## Crystals of space group Cmcm and their calculated bulk modulus and density

This table gives the bulk modulus and density of 10 crystals of space group Cmcm, as obtained from MACE-MPA-0 calculations carried out in MACE 0.3.16.

```
crystal    bulk modulus (GPa)  density (g/cm³)
RbCaYTe3                14.48              4.2
LiTaO3                  62.90              5.3
Li4SnO4                 78.67              3.5
FeAsO4                  84.02              4.4
ThAu                    86.53             13.5
EuRh2SiAs               87.52              8.5
CdAgAsO4                88.98              6.0
SrPbO3                 104.93              7.6
CoCu3                  137.21              8.8
HfMnSi                 143.68              9.6
```

In most cases, a higher density goes together with a higher bulk modulus. The trend does not hold for ThAu and SrPbO3. Although ThAu has the higher density of the two (13.5 g/cm³ against 7.6 g/cm³), its bulk modulus is lower than that of SrPbO3 (86.53 GPa against 104.93 GPa). The bulk modulus ranges from 14.48 GPa for RbCaYTe3 to 143.68 GPa for HfMnSi.